# Results for crystals of space group Cm that contain antimony: density, density of states near the Fermi level and volume per atom

This section reports calculated values of the density, density of states near the Fermi level and volume per atom for 10 crystals of space group Cm that contain antimony. All calculations were carried out in Quantum ESPRESSO 7.5 at the PBE level.

| crystal | density (g/cm³) | DOS within 0.2 eV of the Fermi level (states/eV per atom) | volume per atom (Å³) |
|---|---|---|---|
| B2SbN | 5.105 | 0.267 | 12.798 |
| MnFeSb2O6 | 5.506 | 0.332 | 13.580 |
| Al2Ni3Sb2 | 6.902 | 0.422 | 16.277 |
| AlInSbN | 5.639 | 0.303 | 20.435 |
| GaInSbN | 6.416 | 0.345 | 20.726 |
| InAlSb2 | 6.156 | 0.439 | 25.984 |
| Sn5Sb | 6.896 | 0.519 | 28.705 |
| SrHfSb6 | 7.138 | 0.473 | 28.983 |
| BaCaBi2Sb2 | 6.545 | 0.492 | 35.472 |
| BaLaBi2Sb2 | 7.241 | 0.629 | 35.840 |

Crystals with a higher density tend to have a higher density of states near the Fermi level as well, although the relation is not strict. Against this tendency, Al2Ni3Sb2 has a higher density than BaCaBi2Sb2 (6.902 g/cm³ and 6.545 g/cm³) but a lower density of states near the Fermi level (0.422 states/eV per atom and 0.492 states/eV per atom). The 3 crystals that contain nitrogen have a mean density of 5.720 g/cm³, compared with 6.626 g/cm³ for the remaining ones. The crystals BaLaBi2Sb2 and B2SbN mark the two ends of the range in density, with 7.241 g/cm³ and 5.105 g/cm³, respectively.